The following table contains calculated values of the ionisation energy and band gap for 12 films that contain lutetium. The calculations were performed in GPAW with HSE06@PBE. Prior to these calculations, all structures were relaxed with PBEsol.

| crystal | crystal structure | film | ionisation energy (eV) | band gap (eV) |
|---|---|---|---|---|
| KLuF4(11-20) | R-3m | 3.9 Å | 9.887 | 8.780 |
| Lu2Si2O7(110) | C2/m | 10.6 Å | 8.037 | 5.927 |
| Lu2S3(0001) | R-3c | 9.0 Å | 7.801 | 3.525 |
| CsLuS2(11-20) | P6_3/mmc | 5.9 Å | 4.496 | 2.937 |
| LuYO3(11-20) | P3m1 | 7.2 Å | 5.788 | 4.335 |
| LaLuY2O6(11-20) | P3m1 | 7.4 Å | 5.516 | 4.272 |
| Lu2O3(0001) | P-3m1 | 16.9 Å | 7.935 | 5.841 |
| LuNbO4(110) | I4_1/amd | 7.6 Å | 8.707 | 5.623 |
| LuPO4(110) | I4_1/amd | 9.6 Å | 8.897 | 6.530 |
| LaLuO3(11-20) | P3m1 | 7.5 Å | 5.499 | 4.374 |
| Li2LuBiS4(010) | C2/m | 9.6 Å | 5.445 | 1.888 |
| LuF3(10-10) | P-3m1 | 13.4 Å | 11.223 | 9.498 |

At 9.498 eV, the band gap of LuF3(10-10) is the largest in this set. That of Li2LuBiS4(010), at 1.888 eV, is the smallest. A tendency is apparent: where the ionisation energy is higher, the band gap is usually larger as well. One exception is Lu2S3(0001), compared with LaLuO3(11-20). Although the ionisation energy of Lu2S3(0001) is higher (7.801 eV against 5.499 eV), its band gap (3.525 eV) is smaller than that of LaLuO3(11-20) (4.374 eV).